This table holds calculated values of density, mean nearest-neighbour distance and density of states near the Fermi level for 10 crystals of space group I4/mmm that contain silicon. The calculations used r2SCAN and were run in the unnamed plane-wave code.

```
crystal   density (g/cm³)  mean nearest-neighbour distance (Å)  DOS within 0.2 eV of the Fermi level (states/eV per atom)
Ir2Si2Ge           10.656                               2.5117                                                       0.35
ThPd2Si2            9.328                               2.5849                                                       0.42
Pd2Si               8.707                               2.4632                                                       0.41
ThCu2Si2            8.346                               2.5461                                                       0.27
LaRh2Si2            7.558                               2.5679                                                       0.48
ZrRu2Si2            7.482                               2.4919                                                       0.34
LaCu2Si2            6.282                               2.5751                                                       0.27
CaPd2Si2            5.909                               2.5780                                                       0.50
Co2NiSi6            5.054                               2.2933                                                       0.23
YScSi               3.912                               2.9279                                                       1.09
```

The table shows a tendency for the mean nearest-neighbour distance to rise along with the density of states near the Fermi level. Pd2Si and LaCu2Si2 go against this tendency. Pd2Si has the higher density of states near the Fermi level (0.41 states/eV per atom against 0.27 states/eV per atom), yet its mean nearest-neighbour distance, 2.4632 Å, is smaller than that of LaCu2Si2, 2.5751 Å. Of all entries, YScSi has the largest mean nearest-neighbour distance, 2.9279 Å, and Co2NiSi6 the smallest, 2.2933 Å.